Crystals that contain oxygen compared by extinction coefficient at 193 nm, reflectance at 589 nm and minimum direct gap

This table covers 17 crystals that contain oxygen. It shows extinction coefficient at 193 nm, reflectance at 589 nm and minimum direct gap. Each value is a PBEsol result from GPAW 26.7.0. These results say nothing about whether the crystals can all be made. Some are known only on paper.

```
crystal,structure,extinction coefficient at 193 nm,reflectance at 589 nm (%),minimum direct gap (eV)
MgSiO3,R-3,0.1,8,6.15
MgO,rock salt,0.3,8,4.62
Mg5ZnO6,P-6m2,0.4,9,2.85
Mg4ZnCdO6,P-3m1,0.5,12,2.21
LuYO3,Pnma,1.1,14,4.25
LaInO3,cubic perovskite,1.4,19,2.22
PbO2,rutile,0.8,20,1.09
AlCuO2,P6_3/mmc,0.8,22,2.52
HfSnPb2O6,P4/mmm,2.1,22,2.41
TaAlPb2O6,P4/mmm,2.0,23,1.39
GeSiO3,cubic perovskite,1.7,24,2.38
GeSnO3,cubic perovskite,1.3,26,2.39
ScTaSn2O6,Fm-3m,2.3,27,1.77
PbTiO3,cubic perovskite,2.4,28,1.56
HfGeO3,cubic perovskite,1.5,30,1.83
ZrGeO3,cubic perovskite,1.5,30,1.80
BaSrSb2O6,Cm,1.1,36,1.70
```

Of all the crystals here, PbTiO3 has the highest extinction coefficient at 193 nm. Its value is 2.4. The lowest extinction coefficient at 193 nm is that of MgSiO3, 0.1. As a rule, a higher reflectance at 589 nm goes with a higher extinction coefficient at 193 nm. Some crystals may not follow it.

Take BaSrSb2O6 and HfSnPb2O6. BaSrSb2O6 has the higher reflectance at 589 nm, 36 % against 22 %. But its extinction coefficient at 193 nm is lower, 1.1 against 2.1. Group the crystals by whether they contain magnesium. There are 4 that do, with a mean extinction coefficient at 193 nm of 0.3. The others have a mean of 1.5.